We use VASP to calculate, with PBE, the lattice parameter b, band gap and lattice parameter c of 8 crystals of space group P2_12_12 that contain oxygen. The table collects the results. The formula fixes the mean atomic mass, so no calculation enters it.

<table>
<tr><th>crystal</th><th>b (Å)</th><th>mean atomic mass (u)</th><th>band gap (eV)</th><th>c (Å)</th></tr>
<tr><td>LuSbO4</td><td>5.310</td><td>60</td><td>1.489</td><td>5.92</td></tr>
<tr><td>ZrHfO4</td><td>5.264</td><td>56</td><td>4.321</td><td>5.79</td></tr>
<tr><td>HfSnO4</td><td>5.246</td><td>60</td><td>2.803</td><td>5.79</td></tr>
<tr><td>ZrTiO4</td><td>5.132</td><td>34</td><td>2.664</td><td>5.70</td></tr>
<tr><td>HfTiO4</td><td>5.114</td><td>48</td><td>2.612</td><td>5.68</td></tr>
<tr><td>GeSnO4</td><td>5.104</td><td>43</td><td>1.031</td><td>5.62</td></tr>
<tr><td>ZrGeO4</td><td>5.080</td><td>38</td><td>2.870</td><td>5.55</td></tr>
<tr><td>ZrSiO4</td><td>4.996</td><td>31</td><td>3.061</td><td>5.45</td></tr>
</table>

The band gap is largest for ZrHfO4 and smallest for GeSnO4: 4.321 eV against 1.031 eV. Here the band gap gives no clear guide to the mean atomic mass.

On average, the band gap is 3.229 eV for the 4 crystals that contain zirconium and 1.984 eV for the others. A similar band gap does not guarantee a similar mean atomic mass: ZrTiO4 and HfTiO4 give 2.664 eV and 2.612 eV, but 34 u and 48 u.